**Computed formation energy and effective electron mass of selected crystals of four elements**

The table lists the formation energy and effective electron mass of 7 crystals of four elements, calculated with r2SCAN in GPAW 26.7.0.

| crystal | structure | formation energy (eV/atom) | electron mass (mₑ) |
|---|---|---|---|
| ZnIn2Se2S2 | Cmm2 | -0.80 | 0.174 |
| AlGaTeS2 | Imm2 | -0.88 | 0.397 |
| MgCd5Se3S3 | P3m1 | -0.91 | 0.150 |
| Na2AgSbBr6 | Fm-3m | -1.04 | 0.277 |
| Mg2HgSe2S | Cmc2_1 | -1.10 | 0.220 |
| YNbCd2O6 | Cc | -2.43 | 0.656 |
| BaTi2PbO6 | Amm2 | -2.94 | 0.840 |

ZnIn2Se2S2 has the highest formation energy in the table (-0.80 eV/atom), and BaTi2PbO6 has the lowest formation energy (-2.94 eV/atom). In most cases the formation energy is lower where the effective electron mass is larger. Compared with Mg2HgSe2S, AlGaTeS2 has a larger effective electron mass (0.397 mₑ against 0.220 mₑ), while its formation energy is higher (-0.88 eV/atom against -1.10 eV/atom). Mean formation energy: -0.92 eV/atom for the 4 crystals that contain sulfur, -2.14 eV/atom for the rest.